Here are 8 crystals of space group Cc. For each I give the mean nearest-neighbour distance, density, band gap and effective electron mass as I calculated them at the r2SCAN level with VASP 6.6.1.

| crystal | mean nearest-neighbour distance (Å) | density (g/cm³) | band gap (eV) | electron mass (mₑ) |
|---|---|---|---|---|
| AlCuSeS | 2.3048 | 4.21 | 1.9 | 0.20 |
| SnSiO4 | 1.6699 | 3.58 | 3.7 | 0.53 |
| AlAuSeS | 2.3232 | 6.02 | 1.9 | 0.47 |
| TiGeN2O | 1.8012 | 3.54 | 3.0 | 2.16 |
| AgHgPS3 | 2.2441 | 5.46 | 1.4 | 0.54 |
| TiSnO4 | 1.8288 | 2.67 | 4.4 | 3.71 |
| AlAgSeS | 2.3632 | 4.48 | 2.1 | 0.20 |
| MgCd2TeS2 | 2.5490 | 4.45 | 1.8 | 0.18 |

I see a general trend: a higher density usually comes with a smaller band gap. Compare AlAuSeS with MgCd2TeS2. The density of AlAuSeS is 6.02 g/cm³, that of MgCd2TeS2 4.45 g/cm³, but the band gap of AlAuSeS, 1.9 eV, is larger than that of MgCd2TeS2, 1.8 eV. Among the 5 crystals that contain sulfur, the mean density is 4.92 g/cm³, compared with 3.26 g/cm³ for the remaining ones. The spread in density is set by AlAuSeS, at 6.02 g/cm³, and TiSnO4, at 2.67 g/cm³.